We calculated minimum direct gaps for 15 crystals that contain aluminium. The runs used HSE03 in VASP 6.6.1. Results are in the table. The crystal structures were relaxed beforehand with PBEsol. Unlike the other columns, mean atomic mass is not a calculated value. It is set by the formula. The calculations say nothing about whether all these crystals can be made. Some exist only on paper.

| crystal | minimum direct gap (eV) | mean atomic mass (u) |
|---|---|---|
| GaAlSb2 (P-4m2) | 1.1 | 85.1 |
| AlBAs2 (R3m) | 1.1 | 46.9 |
| ScAlN2 (P4/mmm) | 1.6 | 25.0 |
| YScAl2N4 (Pmmm) | 1.7 | 30.5 |
| AlGaAsP (Pmm2) | 2.0 | 50.7 |
| Y2AlN3 (P-3m1) | 2.3 | 41.1 |
| ScAl2InN4 (P3m1) | 2.5 | 33.7 |
| AlGaCu2O4 (P2/m) | 2.8 | 36.0 |
| Al3As2P (P3m1) | 2.8 | 43.6 |
| Sc2AlN3 (P-3m1) | 2.9 | 26.5 |
| AlInCu2O4 (P-3m1) | 3.1 | 41.6 |
| YAl2GaN4 (P3m1) | 3.2 | 33.6 |
| AlGa2N3 (P-3m1) | 3.8 | 34.7 |
| Lu2AlGaO6 (R3) | 5.3 | 54.3 |
| ScAlGa2O6 (R3) | 5.6 | 30.7 |

A similar mean atomic mass does not mean a similar minimum direct gap. YScAl2N4 and ScAlGa2O6 show 30.5 u and 30.7 u, but 1.7 eV and 5.6 eV. No clear link between the mean atomic mass and the minimum direct gap appears in these results. Grouped by whether they contain oxygen: mean minimum direct gap is 4.2 eV for the 4 that do and 2.3 eV for those that do not.